# Calculated distance to the site's neighbours and change in volume per atom for point defects in crystals that contain oxygen

The table lists distance to the site's neighbours and change in volume per atom for 13 point defects in crystals that contain oxygen, all calculated at the PET-OMat-S+D3(BJ) level with UPET 0.3.1.

```
crystal,crystal structure,defect,mean distance to neighbours (Å),change in volume (%)
TaNbO5,P2/m,5% As,2.6931,-1.431
TaAlO4,Cmmm,"Ti-doped, cell of 24 atoms",1.9666,-1.213
Li2TaNbO6,R3,"Mo-doped, cell of 40 atoms",1.9866,-0.478
Ba2HfTiO6,Fm-3m,"V-doped, cell of 40 atoms",1.9884,-0.315
CdO,Cmc2_1,"6.25% In, +1% biaxial strain in the (11-20) plane",2.1005,-0.052
HfTi2VO8,P2,"Sb-doped, cell of 48 atoms",2.0050,-0.013
YVO4,I4_1/amd,25% Cd,2.4302,0.480
HfWO5,Cc,"Nb-doped, cell of 28 atoms",2.0257,0.543
ScGaO3,R3c,12.5% Sn,2.0970,0.558
Si2GeSnO8,Pmmm,"In-doped, cell of 48 atoms",2.0518,0.707
SiO2,C2/c,"H-doped, cell of 36 atoms",1.6423,1.958
InGaZnO4,R3m,"Hg-doped, cell of 28 atoms",2.1670,3.541
SrLaAlO4,I4mm,"Pb-doped, cell of 35 atoms",2.1487,5.468
```

Of all entries, Pb-doped SrLaAlO4 has the largest change in volume per atom (5.468 %) and TaNbO5 with 5% As the smallest (-1.431 %). Here the distance to the site's neighbours gives no useful hint about the change in volume per atom.